### Chlorine-doped crystals: maximum gap near the Fermi level, distance to the site's neighbours and change in volume per atom

VASP calculations at the r2SCAN level were carried out for 8 chlorine-doped crystals, and the resulting maximum gap near the Fermi level, distance to the site's neighbours and change in volume per atom are tabulated below.

```json
[
  {"crystal": "CsH", "crystal structure": "CsCl type", "defect": "Cl-doped, cell of 32 atoms", "max. gap near the Fermi level (eV)": 3.213, "mean distance to neighbours (Å)": 3.4250, "change in volume (%)": 2.71},
  {"crystal": "PbSe", "crystal structure": "rock salt", "defect": "Cl-doped, cell of 32 atoms", "max. gap near the Fermi level (eV)": 0.431, "mean distance to neighbours (Å)": 3.1844, "change in volume (%)": 0.30},
  {"crystal": "CsO", "crystal structure": "Immm", "defect": "Cl-doped, cell of 32 atoms", "max. gap near the Fermi level (eV)": 2.290, "mean distance to neighbours (Å)": 3.1428, "change in volume (%)": 6.44},
  {"crystal": "ScBiSO2", "crystal structure": "P-6m2", "defect": "Cl-doped, cell of 30 atoms", "max. gap near the Fermi level (eV)": 2.017, "mean distance to neighbours (Å)": 2.9623, "change in volume (%)": 0.90},
  {"crystal": "Zn2CdO3", "crystal structure": "R3", "defect": "Cl-doped, cell of 24 atoms", "max. gap near the Fermi level (eV)": 0.610, "mean distance to neighbours (Å)": 2.5875, "change in volume (%)": 6.72},
  {"crystal": "CaCrF4", "crystal structure": "I4/mcm", "defect": "Cl-doped, cell of 24 atoms", "max. gap near the Fermi level (eV)": 1.833, "mean distance to neighbours (Å)": 2.2798, "change in volume (%)": 4.96},
  {"crystal": "BeCd3SeS3", "crystal structure": "R3m", "defect": "Cl-doped, cell of 32 atoms", "max. gap near the Fermi level (eV)": 1.703, "mean distance to neighbours (Å)": 2.2176, "change in volume (%)": 0.73},
  {"crystal": "In2Ge2O7", "crystal structure": "C2/m", "defect": "Cl-doped, cell of 33 atoms", "max. gap near the Fermi level (eV)": 2.343, "mean distance to neighbours (Å)": 2.2045, "change in volume (%)": 2.89}
]
```

For these crystals, the distance to the site's neighbours cannot be judged from the change in volume per atom, as no clear trend is seen. Of all entries, the distance to the site's neighbours is largest for Cl-doped CsH (3.4250 Å) and smallest for Cl-doped In2Ge2O7 (2.2045 Å).